### Calculated change in volume per atom and density of states near the Fermi level for point defects in crystals that contain cobalt

This page lists the change in volume per atom and density of states near the Fermi level of 15 point defects in crystals that contain cobalt. I calculated all values with PBE in VASP.

```
crystal	crystal structure	defect	change in volume (%)	DOS within 0.4 eV of the Fermi level (states/eV per atom)
Fe2Co3	I4/mmm	25% Zn	0.9	0.788
AlCo	CsCl type	6.25% Zn	0.0	0.429
Co2NiSi6	P-3m1	Ga-doped, cell of 36 atoms	0.8	0.281
Co2Pd	CdI2 type	12.5% Zn	1.9	1.155
CoTe2	Pnnm	12.5% Ni	0.5	0.739
Hf4Co7Ge6	Im-3m	25% Zr	0.4	0.505
CoRh	WC type	12.5% Pd	2.0	1.226
CoRu2Sn	Heusler	Mn-doped, cell of 32 atoms	0.0	1.329
FeCo2Ni	Cmmm	12.5% Al	0.6	1.097
FeCo3Ni3Pt	P4mm	16.7% Cu, −1.5% biaxial strain in the (001) plane	0.2	1.087
Co3Ni2Si10	C2/m	10% Al	1.5	0.289
TiNbCo4	F-43m	Ta-doped, cell of 24 atoms	0.0	1.511
Co	fcc	3.7% Ru	1.7	1.212
Mn2FeCo	P4mm	25% Ni	0.4	1.126
Ta2Co	I4/mcm	12.5% Fe, −1% biaxial strain in the (001) plane	0.3	0.947
```

I looked for a link between change in volume per atom and density of states near the Fermi level here and did not find a clear one. Of all entries, Ta-doped TiNbCo4 has the highest density of states near the Fermi level, at 1.511 states/eV per atom, and Ga-doped Co2NiSi6 has the lowest, at 0.281 states/eV per atom.